# Crystals that contain sulfur compared by degree of spin polarisation near the Fermi level and formation energy

I ran PBEsol calculations in SIESTA 5.4.2 for 6 crystals that contain sulfur, and the table collects the resulting degree of spin polarisation near the Fermi level and formation energy.

\begin{tabular}{lrr}
\hline
crystal & degree of spin polarisation (\%) & formation energy (eV/atom) \\
\hline
LaVSO2 (P4/mmm) & 33.71 & -2.4331 \\
NaCrWS4 (P2/m) & 42.57 & -0.8079 \\
Mn4Se3S (P-43m) & 43.58 & -0.2357 \\
VSnS4 (Cmmm) & 62.95 & -0.5435 \\
BaVS3 (P6\_3/mmc) & 81.44 & -1.6659 \\
Y2Cr2S3O3 (P-4m2) & 93.16 & -1.9662 \\
\hline
\end{tabular}

The degrees of spin polarisation near the Fermi level range from 33.71 % for LaVSO2 up to 93.16 % for Y2Cr2S3O3. The degree of spin polarisation near the Fermi level tells me little about the formation energy here. The two do not seem to be related in any clear way.